For 10 crystals of two elements, the density and volume per atom were calculated with PBE+D2, using VASP 6.6.1, and are collected in the following table. The mean atomic mass in the table was not calculated but follows from the formula of each crystal.

| crystal | structure | density (g/cm³) | volume per atom (Å³) | mean atomic mass (u) |
|---|---|---|---|---|
| AlCl | rock salt | 1.87 | 27.77 | 31.22 |
| MgS | rock salt | 2.69 | 17.37 | 28.18 |
| GaAs | Amm2 | 3.99 | 30.09 | 72.32 |
| CaIn | CsCl type | 4.78 | 26.91 | 77.45 |
| MoS2 | R-3m | 4.90 | 18.09 | 53.36 |
| CoO | zinc blende | 5.56 | 11.19 | 37.47 |
| CoO | WC type | 6.76 | 9.20 | 37.47 |
| TmS | rock salt | 8.89 | 18.76 | 100.50 |
| HoSe | rock salt | 9.64 | 21.01 | 121.95 |
| LuSe | rock salt | 10.75 | 19.62 | 126.97 |

Of all crystals listed, LuSe has the highest density, at 10.75 g/cm³, and AlCl the lowest, at 1.87 g/cm³. Where the mean atomic mass is higher, the density is mostly higher too.

This does not hold for CaIn and CoO (WC type). The mean atomic mass of CaIn is higher (77.45 u against 37.47 u), but its density is lower, at 4.78 g/cm³ against 6.76 g/cm³. That CaIn is less dense than CoO (WC type), despite its heavier atoms, follows from the room they take up: 26.91 Å³ per atom, compared with 9.20 Å³. Density equals mean atomic mass divided by volume per atom, and the difference in volume is the larger effect here. The tendency is also broken by GaAs and CoO (zinc blende). Although a higher mean atomic mass is found for GaAs (72.32 u, compared with 37.47 u for CoO (zinc blende)), its density, 3.99 g/cm³, is lower than the 5.56 g/cm³ of CoO (zinc blende). The lower density of GaAs compared with CoO (zinc blende) is explained by the volume per atom, which is 30.09 Å³ for GaAs and 11.19 Å³ for CoO (zinc blende). Since density is mean atomic mass over volume per atom, this more than makes up for the heavier atoms of GaAs.